We calculate density and mean nearest-neighbour distance for 14 crystals that contain gallium with PET-OMat-S, using UPET, and list them below. Mean atomic masses come from the chemical formulas, not from the calculations.

```
crystal            mean atomic mass (u)  density (g/cm³)  mean nearest-neighbour distance (Å)
Al2Ga3N5 (R3m)                       33              4.9                                1.931
ScAl2GaN4 (P3m1)                     28              3.9                                1.947
ScGaN2 (Pmn2_1)                      36              4.5                                2.002
Ga3InN4 (P-6m2)                      48              6.3                                2.019
Zn2GaAgO4 (P2/m)                     47              6.5                                2.032
AlGaPN (Pmn2_1)                      35              3.8                                2.042
Ga4As3N (I-42m)                      65              5.4                                2.199
AlGa5As3P3 (Cm)                      58              4.3                                2.410
Sc2GaInS6 (Cm)                       47              3.5                                2.411
AlGaAsP (P-4m2)                      51              3.8                                2.419
Ga2Ni3Sb2 (C2/m)                     80              7.8                                2.443
Ga4InAs5 (R3m)                       77              5.1                                2.505
Gd2GaAu2P (P-6m2)                   135             10.3                                2.752
K2NaGaAs2 (Ibam)                     53              3.1                                2.900
```

As a rule, where the mean nearest-neighbour distance is larger, the mean atomic mass is higher too. Exceptions exist, among them AlGaAsP and Ga4As3N. The mean nearest-neighbour distance of AlGaAsP is larger (2.419 Å versus 2.199 Å), while its mean atomic mass is lower (51 u versus 65 u). Of all entries, Al2Ga3N5 shows the smallest mean nearest-neighbour distance, 1.931 Å, and K2NaGaAs2 the largest mean nearest-neighbour distance, 2.900 Å.